Mean nearest-neighbour distance and surface energy for a set of films with (100) faces

Each row gives mean nearest-neighbour distance and surface energy for one of 12 films with (100) faces. The values come from PET-MAD-S 1.6 calculations in UPET 0.3.1.

| crystal | crystal structure | film | mean nearest-neighbour distance (Å) | surface energy (J/m²) |
|---|---|---|---|---|
| NbW(100) | Cmmm | 9.6 Å | 2.702 | 3.31 |
| WMo(100) | C2/m | 13.3 Å | 2.684 | 3.25 |
| ZrVP(100) | Pnma | 9.8 Å | 2.495 | 2.48 |
| HfWO4(100) | Pmn2_1 | 4.6 Å | 1.922 | 1.92 |
| HfO2(100) | Pca2_1 | 7.8 Å | 1.996 | 1.49 |
| LaPd2Si2(100) | I4/mmm | 6.5 Å | 2.562 | 1.42 |
| LaGaO3(100) | Pnma | 8.3 Å | 2.027 | 1.34 |
| MgF2(100) | rutile | 11.6 Å | 1.952 | 0.88 |
| SiO2(100) | P4_12_12 | 5.1 Å | 1.621 | 0.80 |
| Cd2TeSe(100) | P4/nmm | 6.3 Å | 2.718 | 0.53 |
| Sn(100) | Imma | 11.5 Å | 3.011 | 0.36 |
| Ag2S(100) | P4_32_12 | 8.9 Å | 2.451 | 0.33 |

Of all crystals listed, NbW(100) has the highest surface energy (3.31 J/m²) and Ag2S(100) the lowest (0.33 J/m²). In this table the surface energy and the mean nearest-neighbour distance show no clear relation.